# Results for crystals of two elements: formation energy, electron mean free path at 300 K and density of states near the Fermi level

Calculations with r2SCAN in the unnamed code provided the formation energy, electron mean free path at 300 K and density of states near the Fermi level of the 10 crystals of two elements collected in the following table.

| crystal | structure | formation energy (eV/atom) | electron mean free path at 300 K (nm) | DOS within 0.2 eV of the Fermi level (states/eV per atom) |
|---|---|---|---|---|
| TaAl5 | R32 | -0.2114 | 19.9 | 0.2 |
| Ta3C2 | R-3m | -0.7475 | 9.5 | 0.3 |
| AlCu3 | P4/mmm | -0.1884 | 18.6 | 0.3 |
| Ta3Ru | Cmcm | -0.2702 | 11.6 | 0.5 |
| W3N | P6_322 | -0.0355 | 2.5 | 0.5 |
| CuMo3 | Cu3Au type | 0.2075 | 7.7 | 0.5 |
| NbAu3 | P4/mmm | -0.1289 | 8.3 | 0.5 |
| V3Co | Pm-3n | -0.1698 | 6.6 | 0.6 |
| Nb3Au | Cmmm | -0.1155 | 5.9 | 0.7 |
| Rh2W | Cmcm | -0.2160 | 4.7 | 0.8 |

The longest electron mean free path at 300 K in the table belongs to TaAl5, with 19.9 nm. The shortest electron mean free path at 300 K is that of W3N, with 2.5 nm. The table shows a tendency for the density of states near the Fermi level to decrease as the electron mean free path at 300 K increases, such that crystals with a longer electron mean free path at 300 K mostly have a lower density of states near the Fermi level. V3Co and W3N do not follow the tendency. The electron mean free path at 300 K is 6.6 nm for V3Co and 2.5 nm for W3N, so longer for V3Co, while the density of states near the Fermi level of V3Co (0.6 states/eV per atom) is higher than that of W3N (0.5 states/eV per atom).